## Calculated work function and density of states near the Fermi level for films that contain gallium

I ran r2SCAN calculations in the unnamed plane-wave code for 6 films that contain gallium. The table gives their work function and density of states near the Fermi level. I took structures that had already been relaxed with PBEsol.

| crystal | crystal structure | film | work function (eV) | DOS within 0.2 eV of the Fermi level (states/eV per atom) |
|---|---|---|---|---|
| Ti2Ga(10-10) | P6_3/mmc | 15.5 Å | 3.9 | 1.271 |
| Zr2Ga(100) | I4/mcm | 13.2 Å | 3.1 | 0.861 |
| YGa3Pt(100) | I-4m2 | 6.1 Å | 4.0 | 0.452 |
| Ga3Ir(100) | P4_2/mnm | 6.5 Å | 4.3 | 0.414 |
| ZnGaAu(10-10) | – | 12 Å, Au at the surface | 4.7 | 0.349 |
| GaAl3As4(11-20) | P-3m1 | 9.3 Å | 5.4 | 0.317 |

Work function and density of states near the Fermi level mostly move in opposite directions. Where the work function is larger, the density of states near the Fermi level is usually lower. Compare Ti2Ga(10-10) with Zr2Ga(100). Ti2Ga(10-10) has the larger work function of the two, 3.9 eV against 3.1 eV. Its density of states near the Fermi level is still higher, 1.271 states/eV per atom against 0.861 states/eV per atom.